Calculated change in volume per atom, distance to the site's neighbours and maximum gap near the Fermi level of point defects in crystals that contain silicon

Calculations with VASP at the PBE level furnish the change in volume per atom, distance to the site's neighbours and maximum gap near the Fermi level of the 14 point defects in crystals that contain silicon collected in the following table.

```
crystal,crystal structure,defect,change in volume (%),mean distance to neighbours (Å),max. gap near the Fermi level (eV)
Si2SnO6,C2,"Ga-doped, cell of 36 atoms",-0.697,1.85,3.19
SiO2,rutile,25% N,3.407,1.83,3.19
LaScSi2O7,C2,4.76% N,0.893,1.72,2.81
TiSiN2O,Cm,25% F,-0.247,1.95,1.97
Ge2SiN4,P2_1/m,"S-doped, cell of 28 atoms",6.162,2.22,1.72
Si3SnO8,C2/m,"Sb-doped, cell of 36 atoms",5.805,2.07,1.68
Si3GeSn2N8,C2,"Al-doped, cell of 28 atoms",1.667,1.88,1.50
Si5GeN8,I-4,"Ce-doped, cell of 28 atoms",6.216,2.21,1.09
Si4SnC5,P3m1,5% B,1.015,1.97,1.05
Si3Sn2C5,P3m1,"P-doped, cell of 30 atoms",3.656,2.26,0.90
SiSn3O8,Cmmm,"Cl-doped, cell of 24 atoms",9.656,2.44,0.47
Si,diamond,"C-doped, cell of 54 atoms",-2.180,2.04,0.32
ZnSiN2,P3m1,"Cu-doped, cell of 36 atoms",-0.576,2.00,0.31
Si7Sn,P-4m2,"Ga-doped, cell of 32 atoms",0.472,2.42,0.29
```

If one separates the 6 crystals that contain oxygen from the others, the mean maximum gap near the Fermi level is 2.22 eV in the first group and 0.90 eV in the second. There is a general tendency for the distance to the site's neighbours to be smaller in those crystals whose maximum gap near the Fermi level is larger. The tendency does not hold for S-doped Ge2SiN4 and Si4SnC5 with 5% B. Although the maximum gap near the Fermi level of S-doped Ge2SiN4 is larger (1.72 eV as against 1.05 eV), its distance to the site's neighbours of 2.22 Å is larger than the 1.97 Å of Si4SnC5 with 5% B.